### The density of states near the Fermi level, density, formation energy and volume per atom of crystals that contain cadmium

For each of 12 crystals that contain cadmium, the table gives the density of states near the Fermi level, density, formation energy and volume per atom as calculated with PBEsol in GPAW 26.7.0.

| crystal | DOS within 0.2 eV of the Fermi level (states/eV per atom) | density (g/cm³) | formation energy (eV/atom) | volume per atom (Å³) |
|---|---|---|---|---|
| LiCdHg6 (P4/mmm) | 0.315 | 12.77 | -0.1283 | 21.5 |
| LiCdAuSn (F-43m) | 0.250 | 9.64 | -0.3011 | 18.7 |
| CdCu (P4mm) | 0.282 | 9.44 | 0.0262 | 15.5 |
| Cd3Ni4Ge3 (P2/m) | 0.350 | 8.61 | -0.1780 | 15.2 |
| CdSnAs2 (R-3m) | 0.540 | 7.13 | -0.0121 | 22.2 |
| CdCuO2 (P2_1/m) | 0.187 | 6.77 | -0.7416 | 12.8 |
| CdSnS2 (P4/mmm) | 0.188 | 5.71 | -0.4902 | 21.4 |
| MgGaCd (I-4m2) | 0.429 | 5.02 | 0.1489 | 22.8 |
| Na2Cd2TeC (Pmm2) | 0.049 | 4.66 | 0.2486 | 24.4 |
| CdPbH3F3 (Pmmm) | 0.175 | 4.41 | -0.7328 | 17.9 |
| Li5Cd2 (R-3m) | 0.434 | 3.46 | -0.1823 | 17.8 |
| CdSiH3F3 (Pmmm) | 0.090 | 3.01 | -1.1688 | 13.8 |

There is a general tendency for a higher formation energy to be accompanied by a larger volume per atom. Compare CdCu with CdSnS2: the formation energy is 0.0262 eV/atom for CdCu and -0.4902 eV/atom for CdSnS2, so higher for CdCu, whereas the volume per atom of CdCu, 15.5 Å³, is smaller than that of CdSnS2, 21.4 Å³.

The volume per atom ranges from 12.8 Å³ for CdCuO2 to 24.4 Å³ for Na2Cd2TeC. With formation energies of -0.7416 eV/atom and -0.7328 eV/atom, CdCuO2 and CdPbH3F3 are hardly distinguishable by formation energy, yet the volume per atom is 12.8 Å³ for the one and 17.9 Å³ for the other. Whether every crystal listed here can actually be made is not established by these calculations. Some are known only on paper.